Degree of spin polarisation near the Fermi level and formation energy for crystals that contain iron

The table lists degree of spin polarisation near the Fermi level and formation energy for 9 crystals that contain iron. I calculated all values with PBEsol in GPAW.

```
crystal      structure  degree of spin polarisation (%)  formation energy (eV/atom)
MnFeF6             R-3                               37                      -2.186
MgFeO3             R-3                              100                      -1.845
VFeO4             Cmmm                               68                      -1.832
CeFeRu            Imma                               34                      -0.200
Fe3Ni2Pt          C2/m                               37                      -0.106
AlFe4Pd2Bi         R3m                               42                       0.008
Fe5Co2Ni2Pt     P4/mmm                               71                       0.022
MnFe5Co2Ni2     P4/mmm                               43                       0.064
MnFe6Pd         P4/mmm                                8                       0.116
```

The degree of spin polarisation near the Fermi level ranges from 8 % for MnFe6Pd to 100 % for MgFeO3. Sorting by degree of spin polarisation near the Fermi level gives no clear order in the formation energy.